### Data set of crystals of two elements with mean nearest-neighbour distance and transverse speed of sound

This table lists 15 crystals of two elements with their mean nearest-neighbour distance and transverse speed of sound. All values were calculated with PET-OMat-S in UPET 0.3.1.

```
crystal   structure  mean nearest-neighbour distance (Å)  transverse speed of sound (km/s)
FeRu3      P6_3/mmc                                 2.58                             3.731
AlFe      CsCl type                                 2.49                             3.672
Ge3C           C2/m                                 1.95                             3.357
AlNi           R-3m                                 2.50                             3.052
NiH       rock salt                                 1.86                             2.761
KH        rock salt                                 2.85                             2.691
CoCu4          I4/m                                 2.53                             2.517
In2Co        P4/mmm                                 2.68                             2.302
Pt3Si2         Cmcm                                 2.50                             2.254
CdS          P6_3mc                                 2.57                             1.982
ThGa           Cmcm                                 2.89                             1.918
TaCo      CsCl type                                 2.66                             1.899
Ni3Pb2         R-3m                                 2.63                             1.773
YSe       rock salt                                 2.88                             1.713
LaBi3    Cu3Au type                                 3.55                             1.489
```

On the whole, mean nearest-neighbour distance and transverse speed of sound move in opposite directions: where the mean nearest-neighbour distance is larger, the transverse speed of sound tends to be lower. One exception is FeRu3: its mean nearest-neighbour distance is larger than that of NiH (2.58 Å against 1.86 Å), yet its transverse speed of sound is higher, at 3.731 km/s against 2.761 km/s. With a mean nearest-neighbour distance of 2.85 Å against 2.57 Å for CdS, KH has the larger mean nearest-neighbour distance of the two. Here too the tendency fails, since the transverse speed of sound of KH (2.691 km/s) is higher than that of CdS (1.982 km/s). At the top end of the transverse speed of sound range stands FeRu3 with 3.731 km/s. The bottom end is LaBi3 with 1.489 km/s. Similar mean nearest-neighbour distance (2.58 Å for FeRu3, 2.53 Å for CoCu4) goes here with a clearly different transverse speed of sound (3.731 km/s and 2.517 km/s).